### Crystals that contain magnesium: volume per atom and density

Given below are volume per atom and density of 15 crystals that contain magnesium, as calculated with MACE-MPA-0 using MACE 0.3.16. The mean atomic mass is not a calculated result. It follows from the formula.

```
crystal     structure  mean atomic mass (u)  volume per atom (Å³)  density (g/cm³)
MgZnO2           Pmmn                 30.42                 9.912            5.096
Mg2ZnSi3N6         Cm                 23.52                10.996            3.553
Mg3Cd2O5         Immm                 37.77                11.288            5.557
MgSb2O6      P4_2/mnm                 40.42                11.544            5.815
LiMgH2         P4/mmm                  8.32                11.684            1.182
Ca2MgWO6       P2_1/c                 38.43                12.091            5.278
Y2MgO4         I4/mmm                 38.02                12.293            5.135
La2MgTiO6      P2_1/c                 44.60                12.495            5.927
MgCoGe2N4          Cm                 35.57                12.931            4.567
MgZn2HgO4          Pm                 52.46                13.700            6.358
Li4Mg2SiSn       Cmm2                 27.90                17.635            2.627
Lu2MgAl       Heusler                100.31                23.578            7.064
Mg2CdSe2S      Cmc2_1                 58.50                26.814            3.623
Mg3Sb2          P-3m1                 63.29                26.958            3.898
MgCdHgSe3        P3m1                 95.70                29.476            5.391
```

- At 29.476 Å³, the volume per atom of MgCdHgSe3 is the largest in the table. The smallest is that of MgZnO2, at 9.912 Å³.
- A tendency is seen: as the volume per atom rises, the mean atomic mass mostly rises with it.
- Against this trend, the mean atomic mass of Li4Mg2SiSn (27.90 u) is lower than that of MgSb2O6 (40.42 u), even though the volume per atom of Li4Mg2SiSn (17.635 Å³) is larger than that of MgSb2O6 (11.544 Å³).
- Another exception is given by LiMgH2 and MgZnO2. The volume per atom of LiMgH2 is larger, at 11.684 Å³ against 9.912 Å³, but its mean atomic mass of 8.32 u is lower than that of MgZnO2, which is 30.42 u.
- The 7 crystals that contain oxygen have a mean volume per atom of 11.903 Å³, the others a mean of 20.009 Å³.